### Calculated lattice parameter c, density and band gap for a set of crystals of space group Cc

For 8 crystals of space group Cc, lattice parameter c, density and band gap were calculated with r2SCAN+rVV10 in the unnamed plane-wave code and are tabulated below.

| crystal | c (Å) | density (g/cm³) | band gap (eV) |
|---|---|---|---|
| Si3Ge3N8 | 5.77 | 4.347 | 4.083 |
| Mg2CdS3 | 7.00 | 3.057 | 3.075 |
| Ga3AsP2 | 6.74 | 4.595 | 1.701 |
| Ga2InAsP2 | 6.88 | 4.810 | 1.388 |
| Ga2Te2S | 7.37 | 4.940 | 1.308 |
| GaIn2AsP2 | 7.07 | 4.962 | 1.015 |
| ZnSnAsP | 7.03 | 5.098 | 0.798 |
| In3AsP2 | 7.29 | 5.060 | 0.738 |

Among these crystals, Ga2Te2S shows the largest lattice parameter c and Si3Ge3N8 the smallest, with 7.37 Å and 5.77 Å. Crystals with a larger band gap mostly have a smaller lattice parameter c. One departure: Ga2Te2S exceeds ZnSnAsP in band gap (1.308 eV against 0.798 eV), while its lattice parameter c of 7.37 Å is larger than the 7.03 Å of ZnSnAsP.